**Crystals of four elements compared by elastic constant C44, bulk modulus and volume per atom**

The following table gives calculated values of elastic constant C44, bulk modulus and volume per atom for 18 crystals of four elements. All values were obtained with MACE-MPA-0 in MACE 0.3.16.

```json
[
  {"crystal": "Na2Li4InSb (R-3m)", "C44 (GPa)": 17.3, "bulk modulus (GPa)": 26.0, "volume per atom (Å³)": 20.968},
  {"crystal": "Cu3PO4F3 (R3)", "C44 (GPa)": 6.5, "bulk modulus (GPa)": 31.5, "volume per atom (Å³)": 15.431},
  {"crystal": "ZnSnTeC (R3m)", "C44 (GPa)": 8.6, "bulk modulus (GPa)": 57.0, "volume per atom (Å³)": 21.573},
  {"crystal": "NaTi2AsC (P4mm)", "C44 (GPa)": 2.9, "bulk modulus (GPa)": 59.0, "volume per atom (Å³)": 19.899},
  {"crystal": "LiAgB2Se4 (I-4)", "C44 (GPa)": 30.6, "bulk modulus (GPa)": 64.3, "volume per atom (Å³)": 18.835},
  {"crystal": "InCu2Au2Sb (I4mm)", "C44 (GPa)": 18.6, "bulk modulus (GPa)": 81.3, "volume per atom (Å³)": 18.854},
  {"crystal": "Sr2TiRuS6 (I4/m)", "C44 (GPa)": 24.6, "bulk modulus (GPa)": 83.3, "volume per atom (Å³)": 20.796},
  {"crystal": "Li2NbCr3O8 (R-3m)", "C44 (GPa)": 40.8, "bulk modulus (GPa)": 103.9, "volume per atom (Å³)": 11.042},
  {"crystal": "Ba2TlRuO6 (Fm-3m)", "C44 (GPa)": 44.8, "bulk modulus (GPa)": 109.7, "volume per atom (Å³)": 15.199},
  {"crystal": "Mg2ZnCoO4 (P4mm)", "C44 (GPa)": 90.0, "bulk modulus (GPa)": 153.9, "volume per atom (Å³)": 9.964},
  {"crystal": "AlGaHgO4 (R3m)", "C44 (GPa)": 27.9, "bulk modulus (GPa)": 154.0, "volume per atom (Å³)": 11.820},
  {"crystal": "HfTaPb2O6 (P4/mmm)", "C44 (GPa)": 47.2, "bulk modulus (GPa)": 167.7, "volume per atom (Å³)": 14.037},
  {"crystal": "Hf2SnPbO6 (P4/mmm)", "C44 (GPa)": 58.9, "bulk modulus (GPa)": 170.9, "volume per atom (Å³)": 14.299},
  {"crystal": "Ca2HfGeO6 (Fm-3m)", "C44 (GPa)": 45.8, "bulk modulus (GPa)": 171.3, "volume per atom (Å³)": 12.161},
  {"crystal": "RbLaRu2O6 (P4/mmm)", "C44 (GPa)": 64.0, "bulk modulus (GPa)": 172.5, "volume per atom (Å³)": 12.895},
  {"crystal": "MgAl4CuO8 (F-43m)", "C44 (GPa)": 118.2, "bulk modulus (GPa)": 180.1, "volume per atom (Å³)": 9.757},
  {"crystal": "TiAl2RuW (I4mm)", "C44 (GPa)": 102.1, "bulk modulus (GPa)": 199.2, "volume per atom (Å³)": 14.968},
  {"crystal": "MnFeNi3Pt3 (P-4m2)", "C44 (GPa)": 114.5, "bulk modulus (GPa)": 211.1, "volume per atom (Å³)": 13.339}
]
```

The volume per atom ranges from 9.757 Å³ for MgAl4CuO8 to 21.573 Å³ for ZnSnTeC. A larger volume per atom is, for the most part, accompanied by a lower elastic constant C44. TiAl2RuW departs from this tendency. Its volume per atom is larger than that of Li2NbCr3O8 (14.968 Å³ against 11.042 Å³), yet its elastic constant C44 is higher (102.1 GPa against 40.8 GPa). The mean volume per atom is 12.660 Å³ among the 10 crystals that contain oxygen and 18.654 Å³ among those that do not. Ba2TlRuO6 and TiAl2RuW have nearly the same volume per atom, 15.199 Å³ and 14.968 Å³, yet clearly different values of elastic constant C44, 44.8 GPa and 102.1 GPa.

Whether all of these crystals can actually be made is not something calculations of this kind reveal, and several exist only on paper.